We calculate the gap between filled and empty levels and maximum atomic spin moment of 6 silver-doped crystals with LDA in CP2K, and the table below gives the results. All structures have already been relaxed with PBE, and we use them as they are.

```
crystal    crystal structure                      defect  gap between filled and empty levels (eV)  max. spin moment of an atom (μB)
MgZn2CdO4                 Pm  Ag-doped, cell of 32 atoms                                      0.05                              0.28
Mg4SiGeO8               Ima2  Ag-doped, cell of 28 atoms                                      0.08                              0.40
TiO2                P4_2/mnm  Ag-doped, cell of 48 atoms                                      0.02                              0.29
MgZnO2                  P3m1  Ag-doped, cell of 36 atoms                                      0.00                              0.26
MgNi2O4               I4_1/a  Ag-doped, cell of 28 atoms                                      0.00                              0.66
ZnGeO3                   R-3  Ag-doped, cell of 40 atoms                                      0.00                              0.40
```

The maximum atomic spin moment does not follow the gap between filled and empty levels in any clear way in this set. The maximum atomic spin moment ranges from 0.26 μB for Ag-doped MgZnO2 to 0.66 μB for Ag-doped MgNi2O4.